These 9 crystals of space group Pm that contain oxygen are listed with their band gaps, which we calculated with r2SCAN in VASP. Structure relaxation was done first, with PBEsol, and the values here build on those structures. The formula alone gives the mean atomic mass. It does not depend on the calculations.

| crystal | mean atomic mass (u) | band gap (eV) |
|---|---|---|
| Hf2TiWO8 | 60 | 0.00 |
| BaCaTi2O6 | 37 | 2.49 |
| Lu4S3O3 | 84 | 2.55 |
| YCd2BiBr2O4 | 75 | 3.29 |
| ZrHf2GeO8 | 54 | 3.48 |
| Ba2TeSeO6 | 58 | 3.48 |
| ZrHf2SnO8 | 58 | 3.67 |
| ZrHf2SiO8 | 50 | 4.56 |
| La3Lu4YO12 | 70 | 4.86 |

Knowing the band gap here tells you little about the mean atomic mass.